### Table of mean nearest-neighbour distance and density: crystals of space group P3m1

For 9 crystals of space group P3m1, Quantum ESPRESSO 7.5 calculations at the PBE level give the mean nearest-neighbour distance and density shown below. The column of mean atomic mass follows directly from each formula.

| crystal | mean nearest-neighbour distance (Å) | density (g/cm³) | mean atomic mass (u) |
|---|---|---|---|
| Si5GeC6 | 1.9020 | 3.66 | 24 |
| Cd3TeSe2 | 2.7130 | 5.39 | 104 |
| Zr3CoNi2Si3 | 2.4774 | 5.88 | 59 |
| Ge2SnPb | 2.7228 | 6.18 | 118 |
| Li4SO3 | 1.9210 | 2.17 | 13 |
| LaSc2AlO6 | 2.1536 | 4.85 | 35 |
| CoNiSi | 2.3275 | 7.47 | 49 |
| AlIn5P6 | 2.5227 | 4.29 | 66 |
| GaCu | 2.5953 | 7.63 | 67 |

The largest mean nearest-neighbour distance belongs to Ge2SnPb (2.7228 Å), the smallest to Si5GeC6 (1.9020 Å). The mean nearest-neighbour distance is mostly larger where the mean atomic mass is higher. Compare Si5GeC6 with Li4SO3. With 24 u, Si5GeC6 has the higher mean atomic mass (against 13 u), yet its mean nearest-neighbour distance of 1.9020 Å is smaller than the 1.9210 Å of Li4SO3.